## Band gaps for a set of crystals that contain oxygen

For 8 crystals that contain oxygen, I calculated the band gaps with MS2 in VASP. The results are in the table below. The structures were not relaxed in these calculations but had been relaxed with HSE06 before. Unlike the other columns, the mean atomic mass is taken from the formula rather than from the calculations.

| crystal | mean atomic mass (u) | band gap (eV) |
|---|---|---|
| W3MoO12 (I4mm) | 52.47 | 0.50 |
| SbNO (I2_12_12_1) | 50.59 | 1.68 |
| Ag2WO4 (spinel) | 66.23 | 1.70 |
| AlBiO3 (Cm) | 56.79 | 2.24 |
| GaBiO3 (Cm) | 65.34 | 2.37 |
| InBiO3 (Cm) | 74.36 | 2.63 |
| BaLi2O2 (I4_1/amd) | 36.64 | 3.06 |
| La2MgHfO6 (R-3) | 57.66 | 4.76 |

Of the crystals in the table, La2MgHfO6 has the largest band gap, at 4.76 eV, and W3MoO12 has the smallest band gap, at 0.50 eV. There is no evident connection between the mean atomic mass and the band gap among these crystals. For AlBiO3 2.24 eV, GaBiO3 2.37 eV, InBiO3 2.63 eV, in which one element is replaced by the next one down its group, the band gap rises each time. AlBiO3 and La2MgHfO6 have nearly the same mean atomic mass (56.79 u and 57.66 u) but clearly different values of band gap (2.24 eV and 4.76 eV).